**Calculated Poisson's ratio, volume per atom, Young's modulus and longitudinal speed of sound of crystals that contain oxygen**

Using PBE in VASP, I worked out the Poisson's ratio, volume per atom, Young's modulus and longitudinal speed of sound for 18 crystals that contain oxygen, and these calculated values make up the table below.

```
crystal           structure  Poisson's ratio  volume per atom (Å³)  Young's modulus (GPa)  longitudinal speed of sound (km/s)
SiO2                 Pna2_1            -0.05                15.558                  61.63                                5.38
SiGeO4                 Cmmm             0.23                 8.867                 386.10                                9.32
Ba2ZrPbO6            P4/mmm             0.25                15.768                 190.21                                5.66
Ba2HfPbO6             Fm-3m             0.26                15.470                 191.53                                5.35
LuHO2                Pmn2_1             0.26                11.196                 158.47                                4.99
BaZr2PbO6            P4/mmm             0.27                14.944                 210.33                                6.16
LaGa2BiO6            P4/mmm             0.27                11.953                 234.62                                6.04
GaIn3O6                 R-3             0.29                12.972                 155.03                                5.57
Na2TeO4                Fddd             0.29                16.221                  39.33                                3.87
LiPbBO4                 I-4             0.30                12.163                  88.28                                4.56
GeSnO3     cubic perovskite             0.30                13.339                 186.19                                6.46
ZrHfGe2O6            P4/mmm             0.31                13.921                 185.99                                6.51
TaPb2BiO6               R-3             0.32                15.528                 111.54                                4.08
CaCdSn2O6                R3             0.32                13.762                 130.76                                5.68
La4S5O                   Cm             0.33                25.757                  63.00                                4.46
Mg2ZnCdO4                Pm             0.35                13.362                  99.21                                5.94
NbInPb2O6              Amm2             0.36                15.124                  64.04                                3.68
CdO                  P6_3mc             0.40                17.115                  53.45                                4.35
```

- The longitudinal speed of sound is highest for SiGeO4, at 9.32 km/s, and lowest for NbInPb2O6, at 3.68 km/s.
- Crystals whose Young's modulus is higher mostly turn out to have a higher longitudinal speed of sound as well.
- One exception concerns Ba2HfPbO6 and Mg2ZnCdO4. The Young's modulus is higher for Ba2HfPbO6 (191.53 GPa) than for Mg2ZnCdO4 (99.21 GPa), while the longitudinal speed of sound of Ba2HfPbO6, at 5.35 km/s, is lower than that of Mg2ZnCdO4, at 5.94 km/s.
- Taking the 3 crystals that contain germanium on their own gives a mean longitudinal speed of sound of 7.43 km/s, while the rest of the table averages 5.05 km/s.